# Scandium vacancies compared by defect formation energy and maximum shift of a host atom

Below you'll find defect formation energy and maximum shift of a host atom for 9 scandium vacancies. These are calculated values (PBE, run in the unnamed plane-wave code).

| crystal | crystal structure | defect | defect formation energy (eV) | max. shift of a host atom (Å) |
|---|---|---|---|---|
| YSc4N5 | C2/m | Sc vacancy (site 2 of 2), cell of 49 atoms | 8.9 | 0.22 |
| ScNbB2 | Pmn2_1 | Sc vacancy, cell of 31 atoms | 3.8 | 0.12 |
| Sc2SeO2 | I4/mmm | Sc vacancy, cell of 44 atoms | 8.1 | 0.22 |
| Sc3AlGa2N6 | Cm | Sc vacancy (site 1 of 3), cell of 35 atoms | 9.1 | 0.28 |
| ScTaO4 | C2/c | Sc vacancy, cell of 23 atoms | 13.6 | 0.31 |
| Sc2TaNbO8 | P2 | Sc vacancy (site 2 of 2), cell of 23 atoms | 14.0 | 0.28 |
| Sc2GaInN4 | P3m1 | Sc vacancy (site 2 of 2), cell of 31 atoms | 9.8 | 0.43 |
| Sc2InN3 | Immm | Sc vacancy, cell of 29 atoms | 8.8 | 0.18 |
| ScIn2N3 | Cmc2_1 | Sc vacancy, cell of 23 atoms | 9.6 | 0.33 |

Broadly, the crystals with a larger maximum shift of a host atom are the ones with a higher defect formation energy, though there are exceptions. One exception is the Sc vacancy in ScIn2N3 compared with the Sc vacancy in Sc2TaNbO8: the maximum shift of a host atom of the Sc vacancy in ScIn2N3 is larger (0.33 Å against 0.28 Å), but its defect formation energy is lower, at 9.6 eV against 14.0 eV. At the top end for maximum shift of a host atom is the Sc vacancy in Sc2GaInN4 with 0.43 Å. At the bottom is the Sc vacancy in ScNbB2 with 0.12 Å.